## Change in volume per atom and distance to the site's neighbours of selenium-doped crystals that contain sulfur

The following table gives the change in volume per atom and distance to the site's neighbours for 7 selenium-doped crystals that contain sulfur. The values are results of SevenNet-0+D3(BJ) calculations run in SevenNet.

\begin{tabular}{lrrrr}
\hline
crystal & crystal structure & defect & change in volume (\%) & mean distance to neighbours (Å) \\
\hline
BiSb3Te4S2 & R3m & Se-doped, cell of 30 atoms & 0.52 & 2.8962 \\
GaS & P6\_3/mmc & Se-doped, cell of 32 atoms & 0.94 & 2.4393 \\
SnS2 & P6\_3mc & Se-doped, cell of 24 atoms & 0.56 & 2.6950 \\
MoSnS4 & P-6m2 & Se-doped, cell of 24 atoms & 0.86 & 2.5616 \\
MgS & rock salt & Se-doped, cell of 54 atoms & 0.69 & 2.6370 \\
FeS2 & Pnnm & Se-doped, cell of 24 atoms & 1.36 & 2.3210 \\
HfS2 & CdI2 type & Se-doped, cell of 27 atoms & 0.57 & 2.6688 \\
\hline
\end{tabular}

The ranking by distance to the site's neighbours is the exact inverse of the ranking by change in volume per atom for every crystal in the table. The crystals Se-doped BiSb3Te4S2 and Se-doped FeS2 mark the two ends of the range in distance to the site's neighbours, with 2.8962 Å and 2.3210 Å, respectively.